Calculations with r2SCAN in the unnamed plane-wave code gave the minimum direct gap and mean nearest-neighbour distance shown here. The set covers 8 films that contain nitrogen.

| crystal | crystal structure | film | minimum direct gap (eV) | mean nearest-neighbour distance (Å) |
|---|---|---|---|---|
| SrN6(010) | Fddd | 5.7 Å | 4.455 | 1.3730 |
| YAl6In2N9(11-20) | – | 10 Å, Y at the surface | 1.890 | 1.9038 |
| Y2ScGaN4(010) | Cm | 8.1 Å | 0.949 | 2.0632 |
| Sc3Al2N5(100) | C2/m | 10.4 Å | 1.655 | 2.0259 |
| Al5GaN6(10-10) | P31m | 4.7 Å | 2.429 | 1.8220 |
| Sc4AlGaN6(010) | C2/m | 9.2 Å | 1.401 | 2.0528 |
| Y2Sc3AlN6(010) | C2/m | 9.7 Å | 1.057 | 2.0936 |
| Li2SnN2(11-20) | P-3m1 | 8.1 Å | 0.989 | 2.0579 |

In most cases, where the minimum direct gap is larger, the mean nearest-neighbour distance is smaller. Not all pairs follow the trend. Y2Sc3AlN6(010) has a larger minimum direct gap than Y2ScGaN4(010) (1.057 eV vs. 0.949 eV). Its mean nearest-neighbour distance is larger, though: 2.0936 Å vs. 2.0632 Å. Top of the range in mean nearest-neighbour distance: Y2Sc3AlN6(010), 2.0936 Å. Bottom: SrN6(010), 1.3730 Å.